For 15 crystals of space group P4/mmm, the formation energy, elastic constant C11 and shear modulus were computed at the r2SCAN level with the unnamed code. The results are collected in the table.

| crystal | formation energy (eV/atom) | C11 (GPa) | shear modulus (GPa) |
|---|---|---|---|
| Cd2SeS | -0.688 | 122.95 | 36.18 |
| GaAlAs2 | -0.150 | 126.87 | 26.72 |
| Li5ZrAs2N | -0.867 | 128.31 | 47.34 |
| In4CoPd | -0.176 | 137.72 | 33.98 |
| CoNiSn2 | 0.236 | 170.56 | 15.59 |
| VAu3 | -0.137 | 183.91 | 39.34 |
| Ta3Al5 | -0.278 | 213.60 | 78.98 |
| GaPd5P | -0.593 | 251.45 | 68.26 |
| Al6Co3PtRu2 | -0.682 | 306.20 | 113.71 |
| Ba2ZrNbO6 | -3.339 | 332.74 | 97.05 |
| TaNbW2 | -0.065 | 339.80 | 71.26 |
| Mg5ZnO6 | -2.733 | 348.79 | 123.13 |
| Rb2TaNbO6 | -2.754 | 417.22 | 132.91 |
| ScTiN2 | -2.041 | 497.81 | 190.82 |
| TiIr2W | -0.570 | 541.20 | 123.52 |

Where the elastic constant C11 is higher, the shear modulus is, as a rule, higher too. Against this trend, the shear modulus of CoNiSn2 (15.59 GPa) is lower than that of Cd2SeS (36.18 GPa), even though the elastic constant C11 of CoNiSn2 (170.56 GPa) is higher than that of Cd2SeS (122.95 GPa). Of all entries, the elastic constant C11 is highest for TiIr2W (541.20 GPa) and lowest for Cd2SeS (122.95 GPa).